Let me start with what is in the table: 17 films that contain aluminium and their band gap and ionisation energy, each value from a VASP 6.6.1 calculation with HSE06. These calculations start from structures relaxed earlier with another method, namely PBE.

| crystal | crystal structure | film | band gap (eV) | ionisation energy (eV) |
|---|---|---|---|---|
| Al5SbAs3P(010) | Imm2 | 6.1 Å | 0.43 | 5.34 |
| AlInBiSb(11-20) | R3m | 6.9 Å | 0.51 | 4.84 |
| Al4SbAs3(11-20) | R3m | 10.4 Å | 1.17 | 5.46 |
| Lu2Sc4Al3N9(10-10) | – | 8 Å, Lu at the surface | 1.22 | 3.92 |
| Al4GaSb5(11-20) | R3m | 8.8 Å | 1.35 | 5.21 |
| AlGa2Sb2As(010) | Imm2 | 8.6 Å | 1.40 | 5.09 |
| Al4InSb5(100) | Imm2 | 8.9 Å | 1.41 | 5.25 |
| YSc2AlN4(110) | – | 10 Å, Al at the surface | 1.46 | 5.17 |
| AlGaSbAs(11-20) | R3m | 8.5 Å | 1.54 | 5.30 |
| AlGa2SbAs2(11-20) | P3m1 | 8.4 Å | 1.57 | 5.34 |
| Al4C3(11-20) | R-3m | 8.4 Å | 1.66 | 5.21 |
| InAlN2(11-20) | P3m1 | 8.3 Å | 2.01 | 5.98 |
| AlInSbAs(11-20) | R3m | 4.4 Å | 2.14 | 5.58 |
| Al3PN2(110) | Cmc2_1 | 5.0 Å | 2.87 | 6.44 |
| ScAl3O6(10-10) | P-3m1 | 10.9 Å | 4.65 | 7.30 |
| Al2O3(100) | C2/m | 11.6 Å | 5.98 | 8.22 |
| AlPO4(001) | P2_1 | 13.5 Å | 6.25 | 9.13 |

Of all the crystals here, AlPO4(001) gives the highest ionisation energy, 9.13 eV, and Lu2Sc4Al3N9(10-10) the lowest ionisation energy, 3.92 eV. As a rough rule in this table, a higher ionisation energy goes along with a larger band gap, with some exceptions. Not every pair fits. With 5.34 eV, Al5SbAs3P(010) has a higher ionisation energy than YSc2AlN4(110) (5.17 eV), and still its band gap of 0.43 eV is smaller than that of YSc2AlN4(110), 1.46 eV. On average, the 3 crystals that contain oxygen come to an ionisation energy of 8.22 eV, while the remaining crystals average 5.29 eV.